Calculations with r2SCAN in VASP give the band gap and density of the 11 crystals of space group R3m collected in the table.

| crystal | band gap (eV) | density (g/cm³) |
|---|---|---|
| ZrHfPb2O6 | 3.5 | 8.9 |
| ZrSnPb2O6 | 3.5 | 8.4 |
| ZnCd3SeS3 | 1.5 | 4.9 |
| Ga5As2P3 | 1.5 | 4.6 |
| In5Sb4As | 0.0 | 5.6 |
| B2AsN | 0.0 | 4.7 |
| Ti2Mo2CN3 | 0.0 | 7.1 |
| Co2NiRuSi8 | 0.0 | 5.3 |
| HfSi4Ge4C | 0.0 | 5.0 |
| SbP | 0.0 | 5.4 |
| FeCo3Ni | 0.0 | 8.8 |

Looking down the column for density, we find the highest value for ZrHfPb2O6 (8.9 g/cm³) and the lowest for Ga5As2P3 (4.6 g/cm³). The band gap and the density of these crystals do not appear to be related in any clear way. The mean density is 5.0 g/cm³ for the 3 crystals that contain arsenic and 6.7 g/cm³ for the rest of the table.